Results for crystals of space group P4/mmm: densities of states near the Fermi level

The following 10 crystals of space group P4/mmm are shown with densities of states near the Fermi level. The calculations used PBE and were run in CP2K 2026.2. The structures were not relaxed with the method used here. They were relaxed with PBEsol first. Unlike the other values, the mean atomic mass follows directly from the formula.

<table>
<tr><th>crystal</th><th>DOS within 0.2 eV of the Fermi level (states/eV per atom)</th><th>mean atomic mass (u)</th></tr>
<tr><td>Ti2Ta2NbNi5</td><td>1.036</td><td>84</td></tr>
<tr><td>MgAuPd6</td><td>1.034</td><td>107</td></tr>
<tr><td>Sc2V2NiCu</td><td>0.915</td><td>52</td></tr>
<tr><td>V2ZnAl</td><td>0.722</td><td>49</td></tr>
<tr><td>Ti2Al5W</td><td>0.509</td><td>52</td></tr>
<tr><td>La2ScTiO6</td><td>0.326</td><td>47</td></tr>
<tr><td>CuAu</td><td>0.309</td><td>130</td></tr>
<tr><td>Hg3BN3</td><td>0.205</td><td>94</td></tr>
<tr><td>WSiGe</td><td>0.189</td><td>95</td></tr>
<tr><td>K2TiWO6</td><td>0.084</td><td>41</td></tr>
</table>

The mean atomic mass does not follow the density of states near the Fermi level in any clear way. Of these crystals, 3 contain tungsten. Their mean density of states near the Fermi level is 0.261 states/eV per atom, against 0.650 states/eV per atom for the others.